For 8 elemental crystals, the density and volume per atom given below were calculated with PBE+D3(BJ) in ABINIT.

```
crystal,structure,density (g/cm³),volume per atom (Å³)
Hf,hcp,13.59,21.81
Sb,I4/mmm,7.69,26.28
Ge,P6_3/mmc,5.13,23.50
As,P6/mmm,5.08,24.51
Ti,P6/mmm,4.88,16.28
P,R-3m,3.43,14.99
Si,P6/mmm,3.23,14.45
B,Pm-3m,2.76,6.51
```

Crystals with a larger volume per atom tend to have a higher density as well. One departure from this trend concerns As and Hf. Although the volume per atom of As is larger (24.51 Å³ versus 21.81 Å³), its density is lower (5.08 g/cm³ versus 13.59 g/cm³). The density of a crystal is its mean atomic mass over its volume per atom. For mass in u and volume in Å³, the factor 1.6605 converts the quotient to g/cm³. No crystal in the table exceeds Hf in density, at 13.59 g/cm³, and none falls below B, at 2.76 g/cm³.